# Calculated density of states near the Fermi level and maximum atomic spin moment for crystals of space group Cmmm

For 14 crystals of space group Cmmm, density of states near the Fermi level and maximum atomic spin moment were calculated with PBE using FLEUR. The results are given below. Structures used in these calculations had been relaxed with PBEsol.

\begin{tabular}{lrr}
\hline
crystal & DOS within 0.2 eV of the Fermi level (states/eV per atom) & max. spin moment of an atom (μB) \\
\hline
FeNiF4 & 0.606 & 3.68 \\
ZnCuF4 & 0.944 & 0.00 \\
Co2NiRu3 & 1.224 & 0.86 \\
HfMnGa2 & 0.603 & 2.59 \\
Mn3Zn2Cd & 0.832 & 3.12 \\
Mn3Zn2Au & 0.833 & 3.29 \\
Fe7Co & 0.880 & 2.39 \\
Mn2GaB2 & 0.595 & 0.35 \\
FeCoNi2 & 0.774 & 2.66 \\
Fe5Ni & 1.026 & 2.37 \\
FeWMoB2 & 0.500 & 1.58 \\
TaMnGa2 & 0.559 & 2.65 \\
VFeO4 & 0.640 & 1.38 \\
ZrFeH2 & 0.606 & 0.51 \\
\hline
\end{tabular}

Of all entries, Co2NiRu3 has the highest density of states near the Fermi level, 1.224 states/eV per atom, and FeWMoB2 the lowest, 0.500 states/eV per atom. Maximum atomic spin moment and density of states near the Fermi level do not follow each other in any evident way here. For the subset of 3 crystals that contain cobalt, the average density of states near the Fermi level is 0.959 states/eV per atom. The complementary subset averages 0.704 states/eV per atom.